For 9 crystals of three elements, the volume per atom and density were calculated with PBE+D3(BJ) using GPAW. The results are tabulated below.

| crystal | structure | volume per atom (Å³) | density (g/cm³) |
|---|---|---|---|
| Mo2SeS3 | C2/m | 17.86 | 5.69 |
| Mo2Te3Se | P3m1 | 22.80 | 7.93 |
| Sc2Zn2S5 | P-3m1 | 18.43 | 3.81 |
| Hf3SeS5 | P31m | 22.06 | 6.48 |
| ZrSnS4 | C2/m | 22.28 | 4.20 |
| Sb4Te5S | P-1 | 30.08 | 6.39 |
| PSeS | C2/m | 20.67 | 3.80 |
| B4AsN3 | P-6m2 | 11.32 | 2.94 |
| Sn4SeS7 | P3m1 | 22.79 | 4.72 |

A larger volume per atom tended to go with a higher density. ZrSnS4 and Mo2SeS3 went against this tendency. ZrSnS4 had the larger volume per atom (22.28 Å³ against 17.86 Å³), yet its density (4.20 g/cm³) was lower than that of Mo2SeS3 (5.69 g/cm³). The comparison of Sn4SeS7 with Hf3SeS5 also went against the tendency: with the larger volume per atom of the two (22.79 Å³ against 22.06 Å³), Sn4SeS7 still had the lower density (4.72 g/cm³ against 6.48 g/cm³). For each crystal, the mean atomic mass in u was divided by the volume per atom in Å³, and the quotient was multiplied by 1.6605 to express density in g/cm³. For the 5 entries that contain selenium, the mean density came to 5.72 g/cm³. For the others it came to 4.33 g/cm³. The volume per atom hardly differed between Hf3SeS5 (22.06 Å³) and ZrSnS4 (22.28 Å³), while the density did: 6.48 g/cm³ against 4.20 g/cm³. The density was highest for Mo2Te3Se, with 7.93 g/cm³, and lowest for B4AsN3, with 2.94 g/cm³.